## Crystals that contain lead, calculated elastic constant C33, density and Young's modulus

The table lists the elastic constant C33, density and Young's modulus of 8 crystals that contain lead. All values were calculated with SevenNet-l3i5+D3(BJ) in SevenNet 0.13.0.

```
crystal,structure,C33 (GPa),density (g/cm³),Young's modulus (GPa)
TaAlPb2O6,P4/mmm,279,9.653,252.28
TiSnPb2O6,P4/mmm,290,8.627,217.06
MgSn2PbO4,I4mm,32,6.127,39.39
ZnPb2I6,P3m1,23,6.113,10.50
Pb2I3Br,P3m1,16,5.997,14.11
LiPbBO4,I-4,82,5.800,78.97
ZrPbBr6,P312,19,4.697,9.89
TiPbBr6,P312,22,4.674,10.19
```

In most cases, where the elastic constant C33 is higher, the Young's modulus is higher. Compare TiPbBr6 and Pb2I3Br. TiPbBr6 has the higher elastic constant C33, 22 GPa against 16 GPa. Its Young's modulus, 10.19 GPa, is still lower than the 14.11 GPa of Pb2I3Br. Top of the range in Young's modulus: TaAlPb2O6, 252.28 GPa. Bottom: ZrPbBr6, 9.89 GPa.